**Density and volume per atom of crystals that contain cadmium**

The table lists the density and volume per atom of 13 crystals that contain cadmium, calculated with PET-OMat-S in UPET.

```
crystal       structure  density (g/cm³)  volume per atom (Å³)
Cd2Sn2TeSe3        Pmmm            6.342                 27.06
Zn3CdTeSe3         Pmm2            5.254                 26.59
CdHSCl           P6_3mc            3.325                 22.59
Mg4BeCdTe6           Cm            4.182                 32.56
ZnCdSn3Se5           Cm            5.899                 26.15
ZnCd5S6              Cm            4.527                 25.06
CdAg2I4           I-42m            4.891                 40.54
Ca2CdGe            Fmmm            4.270                 25.78
Mg2CdCu3O6         P3m1            6.035                 10.26
CdCu3SiSnO8         R3m            5.875                 11.66
Zn8Cd2TeSeS8         Pm            4.453                 22.58
Cd2BiBr           P-6m2            6.910                 30.86
Cd2Ge2BiAs2P         C2            5.699                 27.67
```

No clear relation between the volume per atom and the density can be seen in this table. The relation used here is that density is the mean atomic mass divided by the volume per atom, times 1.6605 when the mass is in u, the volume in Å³ and the density in g/cm³. CdAg2I4 has the largest volume per atom (40.54 Å³) and Mg2CdCu3O6 the smallest (10.26 Å³).